### Density and mean nearest-neighbour distance for crystals of three elements

For 9 crystals of three elements, the density and mean nearest-neighbour distance were calculated in VASP at the r2SCAN+rVV10 level and are listed in the table.

```
crystal   structure  density (g/cm³)  mean nearest-neighbour distance (Å)
TaPtGe       P4/nmm            14.72                                2.607
TiCu4Ir       F-43m            11.05                                2.493
ZnCdO2       P4/mmm             7.30                                2.103
RbOs2Se6      Fd-3m             6.39                                2.585
LiInO        P4/mmm             5.80                                2.145
GeSn2Se6      P-31m             5.71                                2.610
TiAl2Mo      P4/mmm             5.30                                2.748
SiGe8C7        P3m1             5.28                                1.891
ScAlN2       P4/mmm             4.14                                2.153
```

We see no clear link between the mean nearest-neighbour distance and the density among these crystals. With a mean nearest-neighbour distance of 2.607 Å for TaPtGe and 2.610 Å for GeSn2Se6, the two are close in mean nearest-neighbour distance, yet their densities differ clearly: 14.72 g/cm³ against 5.71 g/cm³.